Calculated band gaps of crystals of space group Cm

This brief covers 12 crystals of space group Cm. Their band gaps, as listed in the table, were calculated with LDA in GPAW 26.7.0 with local orbitals. The geometries were not optimised in these runs but taken from relaxations performed with PBE. The mean atomic mass is not a calculated result but follows directly from the chemical formula.

```
crystal     mean atomic mass (u)  band gap (eV)
Y2SiGeO7                      36            4.2
Al5InP6                       36            1.7
MgZn2O3                       34            1.4
Mg2Zn3CdO6                    38            1.0
Al5InAs6                      58            1.0
Sc2In3BN6                     44            0.9
MgZnCdO3                      42            0.9
Al5InSb6                      82            0.7
Mg2ZnCd3O6                    46            0.6
MgCd2O3                       50            0.5
Ga2In3BN6                     48            0.4
Y2In3BN6                      51            0.4
```

In the series Al5InP6 1.7 eV, Al5InAs6 1.0 eV, Al5InSb6 0.7 eV, where one element moves down its group, the band gap falls at each step. In general, the mean atomic mass is lower where the band gap is larger, although the trend is not strict. The tendency does not hold for Al5InAs6 compared with Mg2ZnCd3O6. Although the band gap of Al5InAs6 is larger, 1.0 eV as opposed to 0.6 eV, its mean atomic mass of 58 u is higher than the 46 u of Mg2ZnCd3O6.